# Results for crystals of space group P-3 that contain oxygen: mean nearest-neighbour distance, formation energy, lattice parameter c and density

Calculations with MACE-MPA-0 in MACE 0.3.16 yield the mean nearest-neighbour distance, formation energy, lattice parameter c and density of the 8 crystals of space group P-3 that contain oxygen in the table.

| crystal | mean nearest-neighbour distance (Å) | formation energy (eV/atom) | c (Å) | density (g/cm³) |
|---|---|---|---|---|
| KNa3Te2O6 | 2.11 | -1.60 | 6.484 | 3.78 |
| Na2TeO3 | 2.08 | -1.61 | 6.380 | 3.90 |
| K3NaTe2O6 | 2.18 | -1.64 | 6.853 | 3.54 |
| K2TeO3 | 2.19 | -1.66 | 7.114 | 3.32 |
| K2Ge2Pb2O7 | 2.01 | -1.76 | 8.262 | 5.08 |
| BaLi2MgAs2O8 | 1.87 | -2.20 | 7.335 | 4.30 |
| K2Si2Pb2O7 | 1.92 | -2.27 | 7.973 | 4.84 |
| BaLi2MgP2O8 | 1.76 | -2.77 | 7.191 | 3.75 |

Crystals with a higher formation energy tend to have a larger mean nearest-neighbour distance as well. The tendency does not hold for KNa3Te2O6 and K2TeO3: the formation energy of KNa3Te2O6 is higher (-1.60 eV/atom against -1.66 eV/atom), but its mean nearest-neighbour distance, 2.11 Å, is smaller than that of K2TeO3, 2.19 Å. Averaged over the 4 crystals that contain tellurium, the formation energy is -1.63 eV/atom, against -2.25 eV/atom for the rest. Of the crystals listed, KNa3Te2O6 has the highest formation energy, at -1.60 eV/atom, and BaLi2MgP2O8 the lowest formation energy, at -2.77 eV/atom.